The table below lists the maximum atomic spin moment and gap between filled and empty levels of 8 point defects in crystals that contain oxygen. All values were calculated with vdW-DF-C09 in SIESTA. Before these calculations, the structures were relaxed with r2SCAN.

```
crystal    crystal structure                            defect  max. spin moment of an atom (μB)  gap between filled and empty levels (eV)
Na2MgC2O6                R-3        Pb-doped, cell of 44 atoms                               0.3                                      0.44
ScZnGaO4                 R3m      Zn vacancy, cell of 27 atoms                               0.5                                      0.18
CaTiGeO5                C2/c        Bi-doped, cell of 32 atoms                               0.3                                      0.06
K2MoO4                  C2/m        Sr-doped, cell of 28 atoms                               0.6                                      0.05
ScZnInO4                 R3m      In vacancy, cell of 27 atoms                               0.6                                      0.00
WO3                ReO3 type  H interstitial, cell of 33 atoms                               0.8                                      0.00
Ba2NbFeO6              Fm-3m        Ta-doped, cell of 40 atoms                               4.0                                      0.00
Sr2ZrTiO6               I4/m         N-doped, cell of 30 atoms                               0.6                                      0.00
```

In most cases, a larger maximum atomic spin moment goes together with a smaller gap between filled and empty levels. One exception: the Zn vacancy in ScZnGaO4 has a larger maximum atomic spin moment than Bi-doped CaTiGeO5 (0.5 μB against 0.3 μB), while the gap between filled and empty levels of the Zn vacancy in ScZnGaO4 is larger (0.18 eV against 0.06 eV).